This table holds 11 films with (100) faces. For each one it gives the minimum direct gap, mean nearest-neighbour distance, surface energy and electron affinity, as calculated with PBE in the unnamed plane-wave code.

| crystal | crystal structure | film | minimum direct gap (eV) | mean nearest-neighbour distance (Å) | surface energy (J/m²) | electron affinity (eV) |
|---|---|---|---|---|---|---|
| SnO2(100) | P4_2/nmc | 10.8 Å | 0.5 | 2.078 | 0.833 | 6.302 |
| Al2O3(100) | Pbcn | 10.6 Å | 4.0 | 1.849 | 1.304 | 2.155 |
| In2SbAs(100) | P-4m2 | 11.4 Å | 0.4 | 2.744 | 0.387 | 4.181 |
| HfGeO4(100) | Cmmm | 16.5 Å | 0.9 | 1.932 | 0.831 | 6.782 |
| HfO2(100) | P4_2/nmc | 14.4 Å | 3.9 | 2.044 | 0.903 | 1.967 |
| Ta2O5(100) | Cmmm | 9.7 Å | 2.3 | 1.927 | 0.697 | 3.831 |
| In5AsP4(100) | Imm2 | 8.5 Å | 1.1 | 2.565 | 0.548 | 4.040 |
| Sn4PbTe4Se(100) | I4mm | 9.0 Å | 0.6 | 2.965 | 0.163 | 4.015 |
| SiO2(100) | rutile | 6.4 Å | 4.6 | 1.738 | 0.949 | 4.112 |
| ZnCd2Se2S(100) | I-4m2 | 6.3 Å | 1.6 | 2.497 | 0.334 | 4.098 |
| CsAuBr3(100) | I4/mmm | 7.9 Å | 1.4 | 2.744 | 0.077 | 4.946 |

The table shows a trend. When the mean nearest-neighbour distance is larger, the minimum direct gap is mostly smaller. Among the departures from this tendency is CsAuBr3(100). Its mean nearest-neighbour distance of 2.744 Å exceeds the 2.078 Å of SnO2(100), whereas its minimum direct gap (1.4 eV) is larger than the 0.5 eV found for SnO2(100). ZnCd2Se2S(100) and HfGeO4(100) also break the trend. The mean nearest-neighbour distance of ZnCd2Se2S(100) is larger, at 2.497 Å against 1.932 Å. But the minimum direct gap of ZnCd2Se2S(100) is larger, at 1.6 eV against 0.9 eV. SnO2(100) and HfO2(100) have nearly the same mean nearest-neighbour distance: 2.078 Å and 2.044 Å. Their minimum direct gap differs clearly, 0.5 eV against 3.9 eV.